# Bromine vacancies: computed maximum atomic spin moment and gap between filled and empty levels

The table summarizes the maximum atomic spin moment and gap between filled and empty levels computed for 7 bromine vacancies, using the r2SCAN method as implemented in GPAW.

| crystal | crystal structure | defect | max. spin moment of an atom (μB) | gap between filled and empty levels (eV) |
|---|---|---|---|---|
| LiBr | rock salt | Br vacancy, cell of 53 atoms | 0.01 | 0.826 |
| CaBr2 | P4_2/mnm | Br vacancy, cell of 23 atoms | 0.03 | 0.875 |
| K2BrCl | P4/mmm | Br vacancy, cell of 31 atoms | 0.01 | 0.593 |
| RbBr | rock salt | Br vacancy, cell of 31 atoms | 0.01 | 0.417 |
| Cs2PtBr6 | Fm-3m | Br vacancy, cell of 35 atoms | 0.47 | 0.849 |
| Cs2BrCl | P4/mmm | Br vacancy, cell of 31 atoms | 0.01 | 0.715 |
| SrHBr | P4/nmm | Br vacancy, cell of 23 atoms | 0.02 | 0.603 |

- With 0.875 eV, the gap between filled and empty levels of the Br vacancy in CaBr2 is the largest in the set. The smallest gap between filled and empty levels, 0.417 eV, is calculated for the Br vacancy in RbBr.
- A larger maximum atomic spin moment is generally accompanied by a larger gap between filled and empty levels, although the trend is not strict.
- This tendency is not followed by the Br vacancy in SrHBr and the Br vacancy in LiBr. Although the maximum atomic spin moment of the Br vacancy in SrHBr is larger (0.02 μB against 0.01 μB), its gap between filled and empty levels of 0.603 eV is smaller than the 0.826 eV of the Br vacancy in LiBr.